Data for films with (10-11) faces: ionisation energy, minimum direct gap and electron affinity

This table holds calculated ionisation energy, minimum direct gap and electron affinity for 13 films with (10-11) faces. I ran the calculations in the unnamed plane-wave code at the PBEsol level.

```
crystal,crystal structure,film,ionisation energy (eV),minimum direct gap (eV),electron affinity (eV)
C(10-11),R-3,"10.3 Å, H-capped",3.9,4.18,0.976
Ca2SF2(10-11),P-3m1,9.0 Å,2.3,1.12,1.194
SrMg2As2(10-11),P-3m1,16.9 Å,3.8,1.49,2.507
Si(10-11),P6_3/mmc,"4.4 Å, H-capped",5.1,1.90,3.412
Sc6TeO12(10-11),R-3,11.8 Å,6.2,2.82,3.438
CdTiO3(10-11),R-3,13.0 Å,6.3,2.90,3.473
MgZn2N2(10-11),P-3m1,12.8 Å,4.0,0.34,3.677
CaMg2Sb2(10-11),P-3m1,7.1 Å,4.9,1.09,3.816
Zr2Ge4SeO11(10-11),–,"12 Å, Se at the surface",6.1,2.31,3.848
TiZnO3(10-11),R-3,12.5 Å,6.7,2.89,3.894
ZrGe2O6(10-11),–,"12 Å, O at the surface",7.1,3.26,3.932
TiO2(10-11),P6_222,3.9 Å,7.5,2.71,4.749
TeSe2(10-11),–,"10 Å, Se at the surface",5.0,0.21,4.780
```

The electron affinity of TeSe2(10-11), 4.780 eV, is the largest in the table, and that of C(10-11), 0.976 eV, is the smallest. In most pairs of crystals, the one with the higher ionisation energy also has the larger electron affinity. I note CdTiO3(10-11) and TeSe2(10-11) as one departure from the rule. The ionisation energy of CdTiO3(10-11) (6.3 eV) is higher than that of TeSe2(10-11) (5.0 eV), and still its electron affinity, 3.473 eV, is smaller than 4.780 eV.